**The volume per atom, density and formation energy of crystals of three elements**

The following table gives calculated values for 13 crystals of three elements: the volume per atom, density and formation energy, obtained with PBEsol in VASP 6.6.1. Of the listed quantities, the mean atomic mass is the one that does not depend on the calculations, since the formula determines it.

| crystal | structure | mean atomic mass (u) | volume per atom (Å³) | density (g/cm³) | formation energy (eV/atom) |
|---|---|---|---|---|---|
| V3Ir4W | Imm2 | 138.2 | 13.821 | 16.60 | -0.43 |
| Au4Pd5Sn3 | P3m1 | 139.7 | 16.857 | 13.76 | -0.27 |
| Nb3W3C5 | Cm | 80.9 | 11.450 | 11.74 | -0.32 |
| TbGaAg2 | Heusler | 111.1 | 19.135 | 9.64 | -0.31 |
| ZrHfIn2 | P2_1/m | 124.8 | 22.227 | 9.33 | -0.15 |
| ZrHf2N4 | R3m | 72.0 | 13.093 | 9.14 | -1.75 |
| Fe5Co2Ni3 | P2/m | 57.3 | 10.773 | 8.83 | 0.00 |
| Os2As2O7 | Fd-3m | 58.4 | 11.087 | 8.75 | -0.93 |
| ScAuGe | P4_222 | 104.9 | 21.038 | 8.28 | -0.34 |
| Tl4MoS4 | P-43m | 115.7 | 26.744 | 7.19 | -0.27 |
| La3AlO6 | Cm | 54.0 | 14.262 | 6.28 | -3.33 |
| CrTeO6 | P4/mbm | 34.4 | 12.155 | 4.71 | -1.06 |
| Li2GeSe3 | Imm2 | 53.9 | 23.173 | 3.86 | -0.75 |

There is a general trend in the table. When the mean atomic mass is higher, the density is in most cases higher as well. An exception can be seen in Tl4MoS4 and ZrHf2N4. With a mean atomic mass of 115.7 u against 72.0 u, Tl4MoS4 has the higher mean atomic mass, and still its density is lower: 7.19 g/cm³ against 9.14 g/cm³ for ZrHf2N4. With a volume per atom of 26.744 Å³, the atoms of Tl4MoS4 are spread more widely than those of ZrHf2N4 at 13.093 Å³. This is why Tl4MoS4 is the less dense of the two even though its atoms are heavier. Another case is ZrHfIn2 against Nb3W3C5. With 124.8 u, ZrHfIn2 has a higher mean atomic mass than Nb3W3C5, which has 80.9 u. Even so, the density of ZrHfIn2, 9.33 g/cm³, is lower than that of Nb3W3C5, 11.74 g/cm³. Density is mean atomic mass over volume per atom. The mean atomic mass of ZrHfIn2 is higher than that of Nb3W3C5, but its volume per atom of 22.227 Å³, against 11.450 Å³, is large enough to make ZrHfIn2 the less dense crystal. No crystal in the table has a density above that of V3Ir4W, which is 16.60 g/cm³, and none has one below that of Li2GeSe3, which is 3.86 g/cm³. If we take only the 3 crystals that contain oxygen, the mean density is 6.58 g/cm³. The crystals outside this group give a mean of 9.84 g/cm³.